The 7 crystals of space group I4/mcm that contain oxygen in this table are compared by mean nearest-neighbour distance, maximum zone-centre phonon frequency without LO shift, density and formation energy. The calculations used MACE-MPA-0 and were run in MACE 0.3.16.

| crystal | mean nearest-neighbour distance (Å) | max. phonon at Γ, no LO shift (cm⁻¹) | density (g/cm³) | formation energy (eV/atom) |
|---|---|---|---|---|
| LaScO3 | 2.1592 | 712 | 5.8 | -3.6354 |
| SrZrO3 | 2.2214 | 763 | 5.2 | -3.3943 |
| ScAlO3 | 1.9204 | 888 | 4.2 | -3.2220 |
| MgTiO3 | 2.0002 | 883 | 3.7 | -2.8469 |
| SrSnO3 | 2.1856 | 714 | 6.2 | -2.3750 |
| SrAl2Cu2O6 | 1.8375 | 926 | 3.9 | -1.9314 |
| SrPbO3 | 2.2694 | 640 | 7.4 | -1.8589 |

As a rule, a higher density goes with a lower maximum zone-centre phonon frequency without LO shift, though not in every case. The tendency does not hold for ScAlO3 and MgTiO3. The density of ScAlO3, 4.2 g/cm³, is higher than that of MgTiO3, 3.7 g/cm³, but its maximum zone-centre phonon frequency without LO shift, 888 cm⁻¹, is higher than the 883 cm⁻¹ of MgTiO3. The density ranges from 3.7 g/cm³ for MgTiO3 to 7.4 g/cm³ for SrPbO3.